### Calculated maximum zone-centre phonon frequency without LO shift, shear modulus, density and elastic constant C44 of crystals that contain silicon

The table below gives the maximum zone-centre phonon frequency without LO shift, shear modulus, density and elastic constant C44 of 9 crystals that contain silicon. All values come from PBEsol calculations carried out in Quantum ESPRESSO.

```
crystal             max. phonon at Γ, no LO shift (cm⁻¹)  shear modulus (GPa)  density (g/cm³)  C44 (GPa)
SiGe (zinc blende)                                 406.5                   57            3.940      69.86
Ru4Si3Ge (R3)                                      436.4                  106            8.836      96.78
TcSi (P2_13)                                       438.6                  114            7.919     143.76
LiCu2Si (Heusler)                                  452.7                   63            5.914     109.68
CrSi2 (P6_222)                                     483.3                  167            5.168     160.20
TiSiC2 (P6_3mc)                                    793.6                   76            3.597      54.56
ZrSiGe4N8 (R3m)                                    940.1                  114            5.995      99.29
SiO2 (I-42d)                                      1104.1                   29            2.198      21.28
CaAlSiH (P3m1)                                    1189.1                   41            2.387      41.62
```

The table shows a general tendency for the elastic constant C44 to rise as the shear modulus rises. Compare Ru4Si3Ge with LiCu2Si. The shear modulus of Ru4Si3Ge is higher (106 GPa against 63 GPa), while its elastic constant C44 is lower (96.78 GPa against 109.68 GPa). The elastic constant C44 spans a range from 21.28 GPa for SiO2 to 160.20 GPa for CrSi2.